Computed bulk modulus, elastic constant C44 and elastic constant C11 of crystals with the half-Heusler structure

For 12 crystals with the half-Heusler structure, the bulk modulus, elastic constant C44 and elastic constant C11 were calculated with PBEsol, using VASP, and are given in the following table.

\begin{tabular}{lrrr}
\hline
crystal & bulk modulus (GPa) & C44 (GPa) & C11 (GPa) \\
\hline
NbCoGe & 198.6 & 105.07 & 340.65 \\
NbRuSb & 186.1 & 70.27 & 282.35 \\
TiOsTe & 176.2 & 65.95 & 258.99 \\
NiCuSi & 160.0 & 20.14 & 185.21 \\
TiGaAu & 133.0 & 70.48 & 173.11 \\
ScPdSn & 105.1 & 32.98 & 155.89 \\
LuPdSb & 104.0 & 55.60 & 160.73 \\
YPdSb & 99.3 & 51.14 & 160.15 \\
DyPtBi & 89.5 & 40.33 & 136.83 \\
GdAuSn & 87.2 & 42.66 & 139.11 \\
LiAgSe & 53.9 & 22.47 & 73.78 \\
BaMgGe & 34.1 & 2.68 & 73.27 \\
\hline
\end{tabular}

The highest bulk modulus in the table belongs to NbCoGe, with 198.6 GPa, and the lowest to BaMgGe, with 34.1 GPa. Crystals with a higher bulk modulus tend to have a higher elastic constant C11 as well. A counterexample is provided by ScPdSn and LuPdSb. The bulk modulus is 105.1 GPa for ScPdSn and 104.0 GPa for LuPdSb, so that of ScPdSn is higher. The elastic constant C11 is 155.89 GPa for ScPdSn and 160.73 GPa for LuPdSb, so that of ScPdSn is lower.